## A table of change in volume per atom and distance to the site's neighbours for point defects in crystals that contain oxygen

Every value in the table below is a calculated one: MACE was used with MACE-MPA-0 to obtain the change in volume per atom and distance to the site's neighbours of 9 point defects in crystals that contain oxygen.

```
crystal	crystal structure	defect	change in volume (%)	mean distance to neighbours (Å)
CaZnC2O6	R-3	B-doped, cell of 40 atoms	0.814	1.384
ZnAl2O4	spinel	Ga-doped, cell of 28 atoms	-1.279	1.903
LaGaO3	R-3c	Al-doped, cell of 40 atoms	-0.990	1.936
LaYTa2O8	P2	Nb-doped, cell of 24 atoms	-0.173	2.063
MgZn5O6	Cm	In-doped, cell of 36 atoms	2.035	2.095
TiZn2O4	P4_322	Bi-doped, cell of 28 atoms	4.383	2.250
YZnGaO4	R3m	Ag-doped, cell of 28 atoms	2.320	2.272
LiCoO2	R-3m	P-doped, cell of 28 atoms	5.087	2.277
In2Ge2O7	Fd-3m	Te-doped, cell of 44 atoms	7.761	2.536
```

Of all the crystals in the table, Te-doped In2Ge2O7 has the largest distance to the site's neighbours, at 2.536 Å, and B-doped CaZnC2O6 the smallest distance to the site's neighbours, at 1.384 Å. Crystals with a larger distance to the site's neighbours tend to have a larger change in volume per atom as well, although the trend is not strict. Not every pair follows this pattern. Compare Al-doped LaGaO3 and B-doped CaZnC2O6: Al-doped LaGaO3 has the larger distance to the site's neighbours, 1.936 Å to 1.384 Å, and still its change in volume per atom, -0.990 %, is smaller than the 0.814 % of B-doped CaZnC2O6.